For 12 crystals that contain bromine we calculated the band gap and density with AM05, using VASP, and the results are collected in the table below.

```
crystal            band gap (eV)  density (g/cm³)
LuBr2 (fluorite)           0.000              7.0
NaBr (rock salt)           4.143              3.2
SrPbPBr (Pmm2)             0.156              4.0
KBaI2Br (P4/mmm)           3.421              3.0
NaBr (NiAs type)           3.592              3.1
InBr (Cmcm)                0.920              5.1
Cs4Sn4Br5Cl7 (Pm)          2.562              3.9
NaBr (CsCl type)           3.008              3.4
TlBr (rock salt)           2.168              6.4
Sr2H2BrCl (P4mm)           3.835              4.0
NaBr (P6_3/mmc)            4.101              2.6
KCdI2Br (P4/mmm)           0.000              4.2
```

The band gap tends to run against the density, being smaller for most crystals whose density is higher. A counterexample is Sr2H2BrCl, whose density (4.0 g/cm³) is higher than that of NaBr (CsCl type) (3.4 g/cm³) but whose band gap (3.835 eV) is larger than the value for NaBr (CsCl type) (3.008 eV). Across the table, the density ranges from 2.6 g/cm³ for NaBr (P6_3/mmc) to 7.0 g/cm³ for LuBr2.